**Selenium-doped crystals that contain sulfur: gap between filled and empty levels and distance to the site's neighbours from calculation**

The gap between filled and empty levels and distance to the site's neighbours shown for these 9 selenium-doped crystals that contain sulfur are calculated values, obtained with PBEsol in GPAW.

\begin{tabular}{lrrrr}
\hline
crystal & crystal structure & defect & gap between filled and empty levels (eV) & mean distance to neighbours (Å) \\
\hline
KHS & Pmc2\_1 & Se-doped, cell of 24 atoms & 2.915 & 1.4872 \\
GaS & – & Se-doped, sheet, cell of 36 atoms & 2.446 & 2.4516 \\
ZnHgS2 & Cm & Se-doped, cell of 36 atoms & 0.485 & 2.5163 \\
CdS & zinc blende & Se-doped, cell of 32 atoms & 0.960 & 2.6119 \\
HfS2 & – & Se-doped, sheet, cell of 36 atoms & 1.042 & 2.6638 \\
SnS2 & – & Se-doped, sheet, cell of 36 atoms & 1.462 & 2.6827 \\
Sn2TeS & R-3m & Se-doped, cell of 28 atoms & 0.000 & 2.9639 \\
PbSnS2 & R-3m & Se-doped, cell of 28 atoms & 0.084 & 2.9689 \\
GeBi2Te2S2 & – & Se-doped, sheet, cell of 28 atoms & 0.065 & 3.0227 \\
\hline
\end{tabular}

As a rule, though not without exceptions, the distance to the site's neighbours is smaller where the gap between filled and empty levels is larger. The rule does not hold for every pair. Se-doped SnS2 has a larger gap between filled and empty levels than Se-doped ZnHgS2 (1.462 eV against 0.485 eV), yet a larger distance to the site's neighbours (2.6827 Å against 2.5163 Å).